# Calculated minimum direct gap, volume per atom and maximum zone-centre phonon frequency without LO shift for crystals of space group P-6m2

Using VASP at the LDA level, we computed the minimum direct gap, volume per atom and maximum zone-centre phonon frequency without LO shift of 12 crystals of space group P-6m2. The table collects these results.

| crystal | minimum direct gap (eV) | volume per atom (Å³) | max. phonon at Γ, no LO shift (cm⁻¹) |
|---|---|---|---|
| NaVSeS | 0.228 | 16.676 | 451 |
| Lu2ScGaS6 | 0.606 | 21.692 | 423 |
| GaInSeS | 0.621 | 24.189 | 325 |
| YZn3As2P | 0.691 | 24.545 | 393 |
| MoSeS | 0.966 | 18.171 | 461 |
| RbZnCO3F | 1.089 | 12.610 | 1525 |
| WMoSe4 | 1.391 | 19.550 | 355 |
| Mg2IBr3 | 1.503 | 31.183 | 298 |
| WMoS4 | 1.615 | 17.102 | 472 |
| ScAlN2 | 1.933 | 11.380 | 685 |
| GaAlN2 | 2.073 | 10.241 | 687 |
| AlBN2 | 2.327 | 11.928 | 1257 |

The volume per atom is largest for Mg2IBr3, at 31.183 Å³, and smallest for GaAlN2, at 10.241 Å³. Crystals with a larger volume per atom mostly have a lower maximum zone-centre phonon frequency without LO shift, although this is a tendency rather than a strict rule.

Compare RbZnCO3F with ScAlN2. Although RbZnCO3F has the larger volume per atom of the two (12.610 Å³ against 11.380 Å³), its maximum zone-centre phonon frequency without LO shift of 1525 cm⁻¹ is higher than the 685 cm⁻¹ of ScAlN2. Split the table into the 3 crystals that contain aluminium and the rest. The mean volume per atom is 11.183 Å³ in the first group and 20.635 Å³ in the second.